**Calculated work function and surface energy of films that contain nickel**

All entries in the table come from PBEsol calculations in the unnamed plane-wave code and give the work function and surface energy of 8 films that contain nickel.

```
crystal,crystal structure,film,work function (eV),surface energy (J/m²)
NiCuAgSn(010),P2_1/m,4.3 Å,4.422,1.07
NiPdGe2(010),P2_1/m,5.3 Å,4.489,1.44
NiSi2(311),fluorite,14.6 Å,4.942,1.51
Ni3Sn(10-10),P6_3/mmc,9.1 Å,4.511,1.58
ZnBe6Ni(11-20),R-3m,7.3 Å,5.017,1.85
Al4CoNiRu2(100),I4/mmm,4.2 Å,4.841,2.45
Fe3Ni2Pt(100),Pmma,7.3 Å,4.869,2.67
Al5Co2NiIr2(110),P2/m,7.9 Å,4.482,2.80
```

Of all entries, ZnBe6Ni(11-20) has the largest work function, at 5.017 eV, and NiCuAgSn(010) the smallest work function, at 4.422 eV. Knowing the work function of a crystal here says little about its surface energy. NiPdGe2(010) and Al5Co2NiIr2(110) nearly match in work function (4.489 eV, 4.482 eV) but not in surface energy (1.44 J/m², 2.80 J/m²).